# Crystals that contain cobalt: density, density of states near the Fermi level and mean nearest-neighbour distance from calculation

The density, density of states near the Fermi level and mean nearest-neighbour distance shown for these 16 crystals that contain cobalt are calculated values, obtained with PW91 in SIESTA 5.4.2. Mean atomic masses are fixed by the formula alone and are not outputs of the calculations.

| crystal | density (g/cm³) | mean atomic mass (u) | DOS within 0.2 eV of the Fermi level (states/eV per atom) | mean nearest-neighbour distance (Å) |
|---|---|---|---|---|
| CoNiSi2Ge2 (R-3m) | 6.1 | 53.2 | 0.25 | 2.3804 |
| ZrCoSi2Ge2 (R3m) | 5.8 | 58.6 | 0.31 | 2.4254 |
| CoNi2AuSi4 (Pm) | 7.5 | 60.7 | 0.33 | 2.3257 |
| CoNiSi2 (Pmn2_1) | 6.0 | 43.4 | 0.34 | 2.2874 |
| Li2MnCoO4 (I-4m2) | 4.7 | 24.0 | 0.35 | 1.9566 |
| CoAuSi2 (Pmn2_1) | 8.9 | 78.0 | 0.37 | 2.3648 |
| Co2IrSi6 (Immm) | 6.3 | 53.2 | 0.38 | 2.3533 |
| Co2RuSi6 (Immm) | 5.2 | 43.0 | 0.49 | 2.3514 |
| Al2CoRu (I4/mmm) | 7.0 | 53.5 | 0.54 | 2.5426 |
| MnCoCu5Pd (Pmm2) | 8.9 | 67.3 | 0.62 | 2.5695 |
| CoNiSn2 (Pnnm) | 8.4 | 88.8 | 0.64 | 2.5943 |
| Al2CoNi (Pmn2_1) | 5.8 | 42.9 | 0.68 | 2.4535 |
| Al2CoRh (C2/m) | 6.6 | 54.0 | 0.72 | 2.5255 |
| TiCo2IrSi4 (Pm) | 7.6 | 58.8 | 0.73 | 2.4225 |
| Ti3Co3Si2Ge (P-6) | 6.2 | 49.9 | 0.81 | 2.4269 |
| LaCo5 (P6/mmm) | 8.3 | 72.3 | 1.65 | 2.5285 |

Crystals with a higher mean atomic mass tend to have a higher density as well. The rule does not hold for every pair. ZrCoSi2Ge2 has a higher mean atomic mass than Co2IrSi6 (58.6 u against 53.2 u), yet a lower density (5.8 g/cm³ against 6.3 g/cm³). ZrCoSi2Ge2 has heavier atoms than Co2IrSi6, yet it is the less dense crystal. The explanation lies in the volume per atom, 16.85 Å³ for ZrCoSi2Ge2 and 13.93 Å³ for Co2IrSi6. Dividing the mean atomic mass by this larger volume gives ZrCoSi2Ge2 the lower density. Compare ZrCoSi2Ge2 and TiCo2IrSi4: nearly equal in mean atomic mass (58.6 u and 58.8 u), they differ clearly in density (5.8 g/cm³ and 7.6 g/cm³).